The values of work function, surface energy and mean nearest-neighbour distance in this table are calculated, not measured. They come from PBEsol runs in GPAW 26.7.0 for 9 films with (0001) faces.

| crystal | crystal structure | film | work function (eV) | surface energy (J/m²) | mean nearest-neighbour distance (Å) |
|---|---|---|---|---|---|
| SrIn3(0001) | P6_3/mmc | 5.0 Å | 3.485 | 0.602 | 3.224 |
| Cd(0001) | hcp | 13.2 Å | 3.999 | 0.336 | 2.994 |
| YGa3(0001) | P6_3/mmc | 9.0 Å | 3.687 | 1.175 | 2.799 |
| Ti(0001) | hcp | 6.9 Å | 4.544 | 2.208 | 2.764 |
| Li3Ga2(0001) | R-3m | 4.6 Å | 2.774 | 0.751 | 2.597 |
| ZnAlGa(0001) | R-3m | 6.9 Å | 4.232 | 0.735 | 2.541 |
| Cu(0001) | hcp | 16.6 Å | 4.941 | 1.601 | 2.521 |
| VSi2(0001) | P6_422 | 12.6 Å | 4.211 | 2.393 | 2.472 |
| CrSi2(0001) | P6_222 | 8.4 Å | 4.293 | 2.146 | 2.383 |

A higher surface energy usually goes with a smaller mean nearest-neighbour distance here. This is a tendency, not a strict rule. YGa3(0001) and ZnAlGa(0001) do not fit the tendency. The surface energy is 1.175 J/m² for YGa3(0001) and 0.735 J/m² for ZnAlGa(0001). The mean nearest-neighbour distance is 2.799 Å for YGa3(0001) and 2.541 Å for ZnAlGa(0001), so the mean nearest-neighbour distance of YGa3(0001) is larger. The largest mean nearest-neighbour distance here is 3.224 Å, for SrIn3(0001). The smallest is 2.383 Å, for CrSi2(0001).